Below, 11 crystals of three elements are listed together with their Poisson's ratio, Debye temperature, formation energy and elastic constant C12. All values were obtained from calculations with PET-OMat-S in UPET 0.3.1.

```
crystal                Poisson's ratio  elastic Debye temperature (K)  formation energy (eV/atom)  C12 (GPa)
Au5Pd3Sn8 (P-3m1)                0.402                          148.9                      −0.317         74
Mg5Te4S (R3m)                    0.348                          197.6                      −0.947         28
Cd3PbSe4 (Pm-3m)                 0.286                          219.7                      −0.467         29
NbInPt (half-Heusler)            0.325                          281.1                      −0.400        114
CdFe6Si (R-3m)                   0.179                          325.1                       0.040          6
GaAlAs2 (P3m1)                   0.242                          347.1                      −0.402         42
FeCo2Ni (P3m1)                   0.304                          423.0                       0.012        135
Al5Rh4Ir (P4/m)                  0.293                          449.8                      −1.060        124
Ti3CdN (Pm-3m)                   0.298                          456.7                      −0.839         99
Zr4CN3 (I4/mmm)                  0.240                          654.0                      −1.627        112
Si3PbC4 (P3m1)                   0.200                          659.2                       0.370         78
```

The Poisson's ratio and the formation energy vary largely independently of each other in the table.